**Results for crystals that contain aluminium: formation energy and effective hole mass**

Calculations with LDA in CP2K give the formation energy and effective hole mass of 8 crystals that contain aluminium. The table collects the results.

```
crystal     structure  formation energy (eV/atom)  hole mass (mₑ)
Sc2AlInN4        R-3m                      -1.526            0.64
Al3As2P          Imm2                      -0.542            0.27
Ga3AlN4            Cm                      -1.047            0.51
AlGa2As3         P3m1                      -0.384            0.11
YAl2GaN4        P-42m                      -1.365            1.58
ScAl3O6            Cm                      -3.403            2.06
Al5GaAs2P4         Cm                      -0.547            0.34
ScAlO3            R3c                      -3.629            1.08
```

The formation energy spans a range from -3.629 eV/atom for ScAlO3 to -0.384 eV/atom for AlGa2As3. An inverse trend is visible. Crystals with a higher formation energy mostly show a smaller effective hole mass. Not every pair follows this. YAl2GaN4 has a formation energy of -1.365 eV/atom, and Sc2AlInN4 one of -1.526 eV/atom. The effective hole mass of YAl2GaN4 is larger, however, at 1.58 mₑ compared with 0.64 mₑ. Of the crystals listed, 3 contain scandium. Their mean formation energy is -2.853 eV/atom. The mean for the remainder is -0.777 eV/atom.